For 6 crystals that contain sulfur, the band gap and effective electron mass listed here come from calculations with LDA, carried out in CP2K 2026.2. The structures themselves were not optimized in this step but had already been relaxed with HSE06. The mean atomic mass shown alongside follows from the formula alone and is not a calculated result.

```
crystal,band gap (eV),electron mass (mₑ),mean atomic mass (u)
AlAgHg2S4 (I-42m),0.3,0.1,83.03
Zn2HgS3 (P1),0.6,0.2,71.25
Cd5S4O (I-4m2),0.4,0.1,70.63
YS2 (C2/m),1.7,0.4,51.01
Mg2CdSeS2 (Cmc2_1),2.0,0.2,50.69
ZnS (zinc blende),1.8,0.1,48.72
```

The band gap spans a range from 0.3 eV for AlAgHg2S4 up to 2.0 eV for Mg2CdSeS2. In most cases, the crystals with the higher mean atomic mass turn out to be the ones with the smaller band gap. Zn2HgS3 and Cd5S4O go against the tendency: Zn2HgS3 has the higher mean atomic mass of the two (71.25 u against 70.63 u), while its band gap is larger (0.6 eV against 0.4 eV).